**Crystals that contain aluminium: transverse speed of sound, shear modulus, longitudinal speed of sound and formation energy**

The transverse speed of sound, shear modulus, longitudinal speed of sound and formation energy of 13 crystals that contain aluminium were calculated with SevenNet-l3i5 in SevenNet and are gathered in the table that follows.

```
crystal,structure,transverse speed of sound (km/s),shear modulus (GPa),longitudinal speed of sound (km/s),formation energy (eV/atom)
AlIn4Sb5,R3m,1.59,13.06,3.29,-0.12
Al2Hg3S6,R3,1.71,14.64,3.31,-0.53
Al2In2Sb3As,Pmm2,1.90,17.25,3.76,-0.19
AlNi2Cu3AgSn,Pmm2,2.03,34.81,4.53,-0.12
V12AlSn3,Fm-3,2.31,36.70,5.45,-0.09
Al2Co2Pt,I4/mmm,2.45,58.78,5.23,-0.64
Al2Co9Ge,P-3m1,2.46,48.24,5.28,-0.19
Al3FeCo2Ni2,I4mm,2.95,56.60,6.20,-0.49
CsAlSiO4,P6_3,3.49,43.96,5.91,-2.78
YAlGa4N6,Cm,3.63,69.95,6.82,-0.79
Al2Cl5F,I4/mmm,3.84,32.97,6.70,-1.60
AlGa3O6,R3,4.08,94.45,7.64,-2.11
Al6PN5,Cm,5.08,79.17,9.40,-1.13
```

The highest shear modulus in the set belongs to AlGa3O6 (94.45 GPa), and the lowest belongs to AlIn4Sb5 (13.06 GPa). There is a broad tendency for the longitudinal speed of sound to follow the shear modulus, so that a higher shear modulus mostly comes with a higher longitudinal speed of sound. Among the crystals that break the pattern are Al2Co2Pt and Al2Cl5F, where a higher shear modulus for Al2Co2Pt (58.78 GPa against 32.97 GPa) goes with a lower longitudinal speed of sound (5.23 km/s against 6.70 km/s).